Here we collect the substitution energy and distance to the site's neighbours of 16 boron-doped crystals that contain carbon. Every value was calculated with PBEsol, using VASP 6.6.1.

```
crystal     crystal structure                                                               defect  substitution energy (eV)  mean distance to neighbours (Å)
C                     diamond                                            B-doped, cell of 32 atoms                      1.15                           1.5899
Si5C                     P2/m                                            B-doped, cell of 24 atoms                     -1.11                           1.6556
TiSiC2                    R3m                                            B-doped, cell of 28 atoms                      2.33                           2.0741
Ti8CN3                  P-4m2                                            B-doped, cell of 24 atoms                      3.97                           2.1280
Si4SnC                   P3m1  B-doped, −1.6% biaxial strain in the (0001) plane, cell of 24 atoms                     -1.48                           2.1448
Ti2CN                  P4/mmm                                            B-doped, cell of 32 atoms                      0.87                           2.1560
TiW3C2N2                 P3m1                                            B-doped, cell of 32 atoms                     -0.29                           2.1936
TiC                 rock salt                                            B-doped, cell of 32 atoms                      1.16                           2.1940
WC                    WC type  B-doped, −1.5% biaxial strain in the (0001) plane, cell of 36 atoms                      0.88                           2.1965
NbMo2CN2                P-6m2                                            B-doped, cell of 24 atoms                     -0.46                           2.1976
TaWCN                    Pmm2                                            B-doped, cell of 32 atoms                      0.81                           2.2242
HfTa4NbC6                P2/m                                            B-doped, cell of 24 atoms                      0.04                           2.2515
Hf2Ta2NbC5               C2/m                                            B-doped, cell of 30 atoms                      0.20                           2.2706
HfTa2C3                 P-3m1                                            B-doped, cell of 24 atoms                      0.50                           2.2792
Hf2TlC               P6_3/mmc                                            B-doped, cell of 32 atoms                      1.12                           2.2924
ZrHfCN                    R3m                                            B-doped, cell of 32 atoms                      2.50                           2.3083
```

Sorting by distance to the site's neighbours leaves the substitution energy scattered without a clear pattern. Of all the crystals in the table, B-doped ZrHfCN has the largest distance to the site's neighbours at 2.3083 Å, while B-doped C has the smallest distance to the site's neighbours at 1.5899 Å. The mean distance to the site's neighbours is 1.9582 Å among the 3 crystals that contain silicon, compared with 2.1755 Å among the rest. Compare B-doped Ti8CN3 with B-doped Ti2CN: the distance to the site's neighbours is almost equal, 2.1280 Å against 2.1560 Å, while the substitution energy is 3.97 eV against 0.87 eV. The defect energies are for neutral defects, with atoms exchanged with the pure elements.